## Minimum direct gap, lattice parameter a and longitudinal speed of sound of crystals of space group R-3m

What follows are the calculated minimum direct gap, lattice parameter a and longitudinal speed of sound of 13 crystals of space group R-3m. The method was PBE, and the program was CP2K.

| crystal | minimum direct gap (eV) | a (Å) | longitudinal speed of sound (km/s) |
|---|---|---|---|
| SiSn | 0.40 | 4.30 | 4.876 |
| ZnGeN2 | 0.86 | 3.01 | 6.414 |
| Li6BiSb | 1.16 | 4.71 | 3.872 |
| LiAsSe2 | 1.16 | 3.88 | 4.205 |
| KAsS2 | 1.73 | 3.86 | 5.180 |
| LiYS2 | 2.98 | 3.91 | 5.214 |
| NaInF4 | 4.05 | 3.91 | 4.502 |
| BaPbF4 | 4.86 | 4.37 | 3.904 |
| SrPbF4 | 4.94 | 4.22 | 4.182 |
| NaScF4 | 6.12 | 3.78 | 5.627 |
| BaSrF4 | 6.49 | 4.32 | 4.616 |
| KLuF4 | 6.55 | 3.99 | 4.226 |
| NaYF4 | 6.75 | 3.96 | 5.005 |

Crystals with a higher longitudinal speed of sound tend to have a smaller lattice parameter a. SiSn and LiAsSe2 break the pattern. The longitudinal speed of sound of SiSn, 4.876 km/s, is higher than the 4.205 km/s of LiAsSe2. Even so, its lattice parameter a is larger: 4.30 Å against 3.88 Å. At the top of the longitudinal speed of sound scale sits ZnGeN2, with 6.414 km/s. At the bottom sits Li6BiSb, with 3.872 km/s.